## Computed values of band gap, lattice parameter c and volume per atom for crystals of space group I-42m that contain selenium

The table lists the band gap, lattice parameter c and volume per atom of 9 crystals of space group I-42m that contain selenium, as calculated with PBEsol in CP2K.

```
crystal     band gap (eV)    c (Å)  volume per atom (Å³)
ZrHf2TiSe8            0.2  13.3800                  23.1
CdCu2SnSe4            0.0  11.5273                  24.8
Cu2HgSnSe4            0.0  11.5497                  24.8
AlCd2AgSe4            0.6  11.6572                  26.6
CdCu2GeSe4            0.0  11.1399                  23.2
Rb3NbSe4              2.0  13.5474                  45.5
LiAlCd2Se4            1.5  11.4822                  26.0
ZnCu2GeSe4            0.0  11.2084                  22.0
In2CdSe4              0.6  11.8101                  28.4
```

Where the volume per atom is larger, the band gap is, as a rule, larger too. Against this trend, the band gap of CdCu2SnSe4 (0.0 eV) is smaller than that of ZrHf2TiSe8 (0.2 eV), even though the volume per atom of CdCu2SnSe4 (24.8 Å³) is larger than that of ZrHf2TiSe8 (23.1 Å³). When the 4 crystals that contain copper are taken separately, their mean volume per atom is 23.7 Å³, against 29.9 Å³ for all others. Of all entries, the volume per atom is largest for Rb3NbSe4 (45.5 Å³) and smallest for ZnCu2GeSe4 (22.0 Å³).